## Ionisation energy and minimum direct gap calculated for films with (11-20) faces

For 11 films with (11-20) faces, the ionisation energy and minimum direct gap were calculated with HSE06@PBE, using GPAW. The results are given in the table below. Before these calculations, the structures were relaxed with PBEsol.

| crystal | crystal structure | film | ionisation energy (eV) | minimum direct gap (eV) |
|---|---|---|---|---|
| BN(11-20) | wurtzite | 12.7 Å | 7.526 | 5.77 |
| YAlO3(11-20) | R-3c | 7.9 Å | 7.740 | 5.66 |
| AgHF2(11-20) | R-3m | 3.7 Å | 8.001 | 4.52 |
| LaAgO2(11-20) | R-3m | 5.7 Å | 4.889 | 3.61 |
| GaAlN2(11-20) | P3m1 | 7.9 Å | 6.591 | 3.41 |
| CdTe(11-20) | wurtzite | 4.6 Å | 5.978 | 2.97 |
| MgCdTe2(11-20) | P3m1 | 9.1 Å | 6.088 | 2.82 |
| YHSe(11-20) | P-6m2 | 5.7 Å | 4.810 | 2.03 |
| GeSnSeS(11-20) | R3m | 4.0 Å | 5.182 | 1.94 |
| TlBiTeSe(11-20) | R3m | 8.7 Å | 4.812 | 1.51 |
| NaSbTeSe(11-20) | R3m | 10.6 Å | 4.803 | 1.31 |

The minimum direct gap and the ionisation energy mostly move in the same direction. A crystal with a larger minimum direct gap usually also has a higher ionisation energy. One exception: LaAgO2(11-20) has a larger minimum direct gap than MgCdTe2(11-20) (3.61 eV against 2.82 eV), while the ionisation energy of LaAgO2(11-20) is lower (4.889 eV against 6.088 eV). The largest minimum direct gap in the table belongs to BN(11-20) (5.77 eV), and the smallest belongs to NaSbTeSe(11-20) (1.31 eV).